Crystals of two elements: densities of states near the Fermi level

Here you will find calculated values of the densities of states near the Fermi level for 7 crystals of two elements. The calculations were done with rSCAN in VASP. Structural relaxation was done beforehand with r2SCAN, and the values here were calculated on those structures. The column with the mean atomic mass is derived from the formula of each crystal rather than calculated.

| crystal | structure | mean atomic mass (u) | DOS within 0.2 eV of the Fermi level (states/eV per atom) |
|---|---|---|---|
| GaAu | Cmmm | 133.3 | 0.3 |
| PtSn4 | Ccce | 134.0 | 0.3 |
| Ge5Pb3 | R3m | 123.1 | 0.3 |
| TaW5 | Cmmm | 183.4 | 0.4 |
| Hf5Cd | P-62m | 167.5 | 0.7 |
| Hf5Ta | P-62m | 178.9 | 1.0 |
| Ag2I3 | R-3c | 119.3 | 1.1 |

Knowing the density of states near the Fermi level of a crystal in this set does not tell you much about its mean atomic mass.